Calculated formation energy and volume per atom for crystals of space group Pmmn that contain nickel

Here are 7 crystals of space group Pmmn that contain nickel with their formation energy and volume per atom. The values come from PBE calculations run in VASP 6.6.1. No calculation is behind the mean atomic mass. It is read off the formula.

| crystal | formation energy (eV/atom) | mean atomic mass (u) | volume per atom (Å³) |
|---|---|---|---|
| TiNi2Ge | -0.511 | 59 | 12.8 |
| YGa6Fe2Ni | -0.362 | 68 | 16.0 |
| DyNi8As5 | -0.381 | 72 | 14.2 |
| KNi3Sn3 | -0.077 | 82 | 19.7 |
| HfNiGe2 | -0.293 | 96 | 15.9 |
| CoNiIr2Ru4 | 0.075 | 113 | 13.2 |
| NiIr | -0.003 | 125 | 12.8 |

Look at YGa6Fe2Ni and HfNiGe2: volume per atom of 16.0 Å³ and 15.9 Å³, nearly equal, mean atomic mass of 68 u and 96 u, clearly not. Mean atomic mass and volume per atom show no clear connection in this set of crystals.

Volumes from PBE tend to be a little larger than measured ones, which makes the densities a little too low.